### Crystals that contain tin: band gaps

GPAW 26.7.0 calculations with HSE06@PBE gave the band gaps of the 15 crystals that contain tin in the table. Geometries come from an earlier relaxation with PBE+D3(BJ). Unlike the other columns, the mean atomic mass is fixed by the formula alone.

| crystal | band gap (eV) | mean atomic mass (u) |
|---|---|---|
| SnPbAsP (R3m) | 0.8 | 107.95 |
| SnSe2 (P6_3mc) | 0.7 | 92.22 |
| PtSnSe2S2 (P2/m) | 0.8 | 89.31 |
| Sn3PbO4 (P4mm) | 0.7 | 78.42 |
| PtSn2SeS5 (Cm) | 1.4 | 74.64 |
| GeSnSe2S2 (P2/m) | 0.8 | 68.90 |
| CdSn5O6 (Cm) | 0.9 | 66.83 |
| Sn3SeS5 (P3m1) | 1.4 | 66.16 |
| CdSnO2 (Cm) | 1.8 | 65.78 |
| SnS2 (I-42d) | 2.5 | 60.94 |
| SnS2 (Fd-3m) | 1.9 | 60.94 |
| ZnCd2SnO4 (Amm2) | 1.0 | 59.11 |
| ZnSnO2 (Cm) | 2.2 | 54.02 |
| MoSnTeO8 (P3m1) | 3.2 | 42.75 |
| SnTeSeO8 (P3m1) | 2.7 | 41.21 |

Sorting by band gap roughly reverses the order by mean atomic mass, with lower mean atomic masses mostly among crystals of larger band gap. The tendency fails for CdSnO2 compared with ZnCd2SnO4. Its band gap is larger (1.8 eV against 1.0 eV), but its mean atomic mass is higher (65.78 u against 59.11 u).